The table lists minimum direct gap and effective electron mass for 10 crystals that contain nitrogen, calculated at the LDA level with CP2K 2026.2. Structures were relaxed beforehand with PBE. The mean atomic mass is not a calculated result but follows from the formula.

| crystal | structure | minimum direct gap (eV) | electron mass (mₑ) | mean atomic mass (u) |
|---|---|---|---|---|
| Ga3InN4 | Pm | 0.8 | 0.1 | 48 |
| YAl3In4N8 | Cm | 0.9 | 0.1 | 46 |
| Sc2GaInN4 | Pmm2 | 1.6 | 0.5 | 41 |
| Al3In2N5 | R-3m | 2.1 | 0.3 | 38 |
| Sc2AlInN4 | P2/m | 1.4 | 0.5 | 36 |
| Sc3AlInN5 | R3m | 1.5 | 0.5 | 35 |
| Si3Ge3N8 | R3 | 3.0 | 0.4 | 30 |
| Si3Ge3N8 | Pm | 3.3 | 0.4 | 30 |
| YAl4BN6 | P3m1 | 2.6 | 1.6 | 24 |
| NaNO3 | R-3c | 3.2 | 2.4 | 17 |

Among these crystals, Si3Ge3N8 (Pm) shows the largest minimum direct gap and Ga3InN4 the smallest, with 3.3 eV and 0.8 eV. A larger minimum direct gap tends to go with a lower mean atomic mass. Compared with Sc2AlInN4, Sc2GaInN4 has a larger minimum direct gap, 1.6 eV against 1.4 eV, but a higher mean atomic mass, 41 u against 36 u.